Effective electron mass and minimum direct gap for a set of crystals that contain oxygen

Here we consider 7 crystals that contain oxygen and report their effective electron mass and minimum direct gap, which were calculated at the SCAN level with GPAW. Structural relaxation had been carried out beforehand with PBEsol, and these structures were used without change. The mean atomic mass simply reflects the formula of each crystal and is not a calculated result. These results do not establish that each crystal can actually be made. Some of the structures considered exist only on paper.

```json
[
  {"crystal": "MgSb2O6", "structure": "P4_2/mnm", "electron mass (mₑ)": 0.293, "minimum direct gap (eV)": 1.94, "mean atomic mass (u)": 40},
  {"crystal": "Cs2TaNbO6", "structure": "Fm-3m", "electron mass (mₑ)": 0.432, "minimum direct gap (eV)": 1.99, "mean atomic mass (u)": 64},
  {"crystal": "Rb2TaNbO6", "structure": "Fm-3m", "electron mass (mₑ)": 0.425, "minimum direct gap (eV)": 2.19, "mean atomic mass (u)": 54},
  {"crystal": "HfTiPb2O6", "structure": "P4mm", "electron mass (mₑ)": 0.871, "minimum direct gap (eV)": 2.36, "mean atomic mass (u)": 74},
  {"crystal": "Na2TaNbO6", "structure": "Fm-3m", "electron mass (mₑ)": 0.430, "minimum direct gap (eV)": 2.44, "mean atomic mass (u)": 42},
  {"crystal": "NaLiTa2O6", "structure": "R3", "electron mass (mₑ)": 0.884, "minimum direct gap (eV)": 3.82, "mean atomic mass (u)": 49},
  {"crystal": "ZrHfGe2O8", "structure": "I-4m2", "electron mass (mₑ)": 0.524, "minimum direct gap (eV)": 4.95, "mean atomic mass (u)": 45}
]
```

The largest effective electron mass in the table belongs to NaLiTa2O6 (0.884 mₑ), and the smallest to MgSb2O6 (0.293 mₑ). On the whole, the effective electron mass is larger where the minimum direct gap is larger, although the trend is not strict. Not every pair follows this pattern. Although Rb2TaNbO6 has a larger minimum direct gap than Cs2TaNbO6, 2.19 eV versus 1.99 eV, its effective electron mass of 0.425 mₑ is smaller than that of Cs2TaNbO6, which is 0.432 mₑ. The 3 crystals that contain niobium have a mean effective electron mass of 0.429 mₑ, compared with 0.643 mₑ for the rest.